For 9 films that contain sulfur, the band gap and electron affinity are given in the following table. The values were obtained from calculations with PBE in CP2K. Before these calculations, the crystal structures had been relaxed with PBEsol.

| crystal | crystal structure | film | band gap (eV) | electron affinity (eV) |
|---|---|---|---|---|
| Mg5Se2S3(010) | Cm | 6.1 Å | 2.809 | 3.13 |
| Na2S(001) | Pnma | 16.6 Å | 1.950 | 2.02 |
| Cd5Se2S3(11-20) | R3m | 6.3 Å | 1.730 | 4.04 |
| Ag2S(100) | Cmcm | 9.3 Å | 1.429 | 4.22 |
| Mg2SnS3(010) | Immm | 8.2 Å | 1.133 | 3.45 |
| ZrS2(001) | P2_1/c | 12.4 Å | 1.033 | 4.48 |
| Cd3Hg3TeSe2S3(10-10) | P31m | 12.8 Å | 0.800 | 4.68 |
| LiCuS2(100) | Pnnm | 8.8 Å | 0.724 | 5.21 |
| HgS(110) | zinc blende | 16.6 Å | 0.303 | 5.19 |

- The band gap ranges from 0.303 eV for HgS(110) to 2.809 eV for Mg5Se2S3(010).
- It can be seen that electron affinity and band gap mostly run in opposite directions: the crystals with a larger electron affinity usually have a smaller band gap.
- An exception to this tendency is formed by Mg5Se2S3(010) and Na2S(001). The electron affinity of Mg5Se2S3(010) is larger (3.13 eV against 2.02 eV), yet its band gap (2.809 eV) is larger than that of Na2S(001) (1.950 eV).